For 13 point defects in crystals that contain silicon, the gap between filled and empty levels and maximum atomic spin moment given here were computed with r2SCAN+rVV10, using VASP 6.6.1. All structures were first relaxed with PBEsol, and the properties were then calculated on those geometries.

| crystal | crystal structure | defect | gap between filled and empty levels (eV) | max. spin moment of an atom (μB) |
|---|---|---|---|---|
| Si3Ge | P3m1 | Ge vacancy (site 1 of 3), cell of 47 atoms | 0.00 | 0.00 |
| Si3Ge3N8 | P-6 | N vacancy (next to 3 Si), cell of 27 atoms | 0.00 | 0.11 |
| TiSiO4 | P321 | Ga-doped, cell of 36 atoms | 0.00 | 0.12 |
| Mg2SiO4 | spinel | Ga-doped, cell of 28 atoms | 0.00 | 0.15 |
| Mg2SiGeO6 | R3 | Mg-on-Ge antisite, cell of 40 atoms | 0.00 | 0.17 |
| Si5GeN8 | I-4 | N vacancy (next to 1 Ge and 2 Si), cell of 27 atoms | 0.80 | 0.18 |
| ZrSi3Ge2N8 | Pm | N vacancy (site 8 of 8), cell of 41 atoms | 0.00 | 0.21 |
| ZnCdSiO4 | I2_12_12_1 | Zn-on-Si antisite, cell of 28 atoms | 0.05 | 0.37 |
| SnSiO4 | C222_1 | 12.5% P | 1.45 | 0.38 |
| CaSiO3 | P-1 | B-doped, cell of 30 atoms | 0.96 | 0.47 |
| Ge2SiN4 | P2_1/m | Ge vacancy (site 2 of 2), cell of 27 atoms | 0.16 | 0.68 |
| MgZnSiO4 | Imma | Cu-doped, cell of 28 atoms | 0.03 | 0.68 |
| ZrHfSi2O8 | I-4m2 | Si vacancy (site 2 of 2), cell of 35 atoms | 0.07 | 0.76 |

Of the crystals in the table, the Si vacancy in ZrHfSi2O8 has the largest maximum atomic spin moment, at 0.76 μB, and the Ge vacancy in Si3Ge has the smallest, at 0.00 μB. Sorting the table by maximum atomic spin moment shows the gap between filled and empty levels changing in the same direction in most cases, if not in all. Not every pair follows it, however. For Cu-doped MgZnSiO4 the maximum atomic spin moment is 0.68 μB and for the N vacancy in Si5GeN8 it is 0.18 μB, so Cu-doped MgZnSiO4 has the larger maximum atomic spin moment, but its gap between filled and empty levels of 0.03 eV is smaller than the 0.80 eV found for the N vacancy in Si5GeN8.